# Computed lattice parameter b and lattice parameter a for crystals of space group P-1 that contain nickel

We calculated the lattice parameter b and lattice parameter a of 9 crystals of space group P-1 that contain nickel using PBE as implemented in VASP, and the results are collected in the following table.

| crystal | b (Å) | a (Å) |
|---|---|---|
| Cd2CoNiSb8 | 6.63 | 6.59 |
| Hf3FeNi6 | 6.58 | 6.52 |
| Hf2VNi7 | 6.50 | 6.41 |
| Na2NiH4Se2O10 | 6.01 | 5.59 |
| NiPd2PtSi4 | 6.00 | 5.55 |
| NiAsP3 | 5.73 | 5.55 |
| NiPdH4S2O10 | 5.31 | 5.03 |
| Li2NiW2O8 | 5.63 | 4.96 |
| ErMg2Mn6Ni3 | 4.95 | 4.89 |

A larger lattice parameter b is mostly found in crystals whose lattice parameter a is also larger. For NiPdH4S2O10 and Li2NiW2O8 the tendency does not hold. With 5.03 Å, the lattice parameter a of NiPdH4S2O10 is larger than the 4.96 Å of Li2NiW2O8, yet its lattice parameter b, 5.31 Å, is smaller than 5.63 Å. The lattice parameter a ranges from 4.89 Å for ErMg2Mn6Ni3 to 6.59 Å for Cd2CoNiSb8.